### Table: formation energy and volume per atom of crystals that contain antimony

The table lists the formation energy and volume per atom of 9 crystals that contain antimony, calculated with revPBE in SIESTA 5.4.2.

```
crystal,structure,formation energy (eV/atom),volume per atom (Å³)
LaCuSbCl,R3m,-0.650,39.791
GeSnSb4Se8,P2/m,-0.087,27.040
AuSbTeSe,R3m,0.004,26.470
Ga2SbAsP2,Imm2,-0.037,26.157
SrAg4Sb2,R-3m,-0.335,25.010
LaCuSbO,P4/nmm,-1.585,21.455
Na2AgSbO4,P-6m2,-0.893,16.348
Na2CuSbO4,P-6m2,-0.924,15.043
Li2NbSbO6,R3,-1.919,11.181
```

- Crystals with a higher formation energy tend to have a larger volume per atom as well, though not without exception.
- Compare Ga2SbAsP2 and LaCuSbCl: the formation energy is -0.037 eV/atom for Ga2SbAsP2 and -0.650 eV/atom for LaCuSbCl, so Ga2SbAsP2 has the higher formation energy. Its volume per atom is nevertheless smaller, at 26.157 Å³ against 39.791 Å³.
- Of the crystals in the table, LaCuSbCl has the largest volume per atom, at 39.791 Å³, and Li2NbSbO6 has the smallest volume per atom, at 11.181 Å³.
- The 4 crystals that contain oxygen have a mean volume per atom of 16.007 Å³, against 28.894 Å³ for the others.